Computed elastic constant C44, Poisson's ratio, elastic constant C11 and elastic constant C12 for a set of crystals that contain oxygen

The table lists the elastic constant C44, Poisson's ratio, elastic constant C11 and elastic constant C12 of 11 crystals that contain oxygen, calculated with PBEsol+U in the unnamed plane-wave code.

| crystal | C44 (GPa) | Poisson's ratio | C11 (GPa) | C12 (GPa) |
|---|---|---|---|---|
| KLaZr2O6 (P4/mmm) | 68.3 | 0.2793 | 309.9 | 69.6 |
| TiSiO4 (F-43m) | 34.4 | 0.3967 | 137.6 | 104.5 |
| HfTiPb2O6 (P4mm) | 25.7 | 0.3341 | 261.4 | 88.0 |
| Ba2ZrSnO6 (P4/mmm) | 89.3 | 0.2452 | 301.6 | 83.1 |
| SrCeO3 (P3m1) | 56.8 | 0.3518 | 197.7 | 131.8 |
| KLaSn2O6 (P4/mmm) | 76.9 | 0.2644 | 294.4 | 77.5 |
| Mg3Zn2CdO6 (P31m) | 39.4 | 0.3600 | 180.8 | 105.6 |
| CuScO2 (R-3m) | 16.4 | 0.3602 | 218.6 | 71.1 |
| SnSiO4 (F-43m) | 35.2 | 0.4055 | 124.9 | 102.7 |
| ScAgO2 (R-3m) | 13.0 | 0.3663 | 211.9 | 69.4 |
| ScAuO2 (R-3m) | 19.1 | 0.3666 | 210.9 | 76.6 |

Poisson's ratio ranges from 0.2452 for Ba2ZrSnO6 to 0.4055 for SnSiO4. As a rule, a higher Poisson's ratio goes with a lower elastic constant C11, though not in every case. CuScO2 goes against this: its Poisson's ratio is higher than that of SrCeO3 (0.3602 against 0.3518), yet its elastic constant C11 is higher (218.6 GPa against 197.7 GPa). Averaged over the 3 crystals that contain tin, the Poisson's ratio is 0.3050. For the remaining crystals it is 0.3519.